In the table that follows, 11 crystals that contain nitrogen are listed together with their volume per atom and effective electron mass, as calculated with PBE in Quantum ESPRESSO 7.5. No calculation enters the mean atomic mass, which is fixed by the formula of each crystal.

| crystal | structure | volume per atom (Å³) | mean atomic mass (u) | electron mass (mₑ) |
|---|---|---|---|---|
| B2PN | P-4m2 | 8.767 | 16.65 | 0.293 |
| Al2GaBN4 | Pm | 9.722 | 23.82 | 0.327 |
| Al2InBN4 | P3m1 | 10.771 | 29.45 | 0.299 |
| Al2GaN3 | Cm | 11.029 | 27.62 | 0.258 |
| AlGaN2O8 | C2 | 11.067 | 21.06 | 0.645 |
| InB2PN2 | P3m1 | 11.234 | 32.57 | 0.191 |
| ScGaN2 | Pna2_1 | 13.059 | 35.67 | 0.597 |
| Hf3N4 | Fd-3m | 13.466 | 84.50 | 0.281 |
| YAlN2 | R3m | 14.454 | 35.98 | 0.241 |
| ScIn2N3 | Cmc2_1 | 15.475 | 52.77 | 0.362 |
| Sr2NF | R-3m | 19.319 | 52.06 | 0.328 |

Crystals with a higher mean atomic mass tend to have a larger volume per atom as well. The tendency does not hold for Al2InBN4 and AlGaN2O8. Here Al2InBN4 has the higher mean atomic mass (29.45 u, against 21.06 u for AlGaN2O8), but its volume per atom, 10.771 Å³, is smaller than the 11.067 Å³ found for AlGaN2O8. A similar exception is presented by Hf3N4 relative to Sr2NF. The mean atomic mass of Hf3N4 is higher (84.50 u against 52.06 u), while its volume per atom is smaller, with 13.466 Å³ compared with 19.319 Å³. The values of the volume per atom extend from 8.767 Å³, obtained for B2PN, up to 19.319 Å³, obtained for Sr2NF. The mean volume per atom is 10.123 Å³ among the 4 crystals that contain boron and 13.981 Å³ among the remaining ones.

The calculations do not establish that every one of these crystals can be made, and a number of them exist only on paper.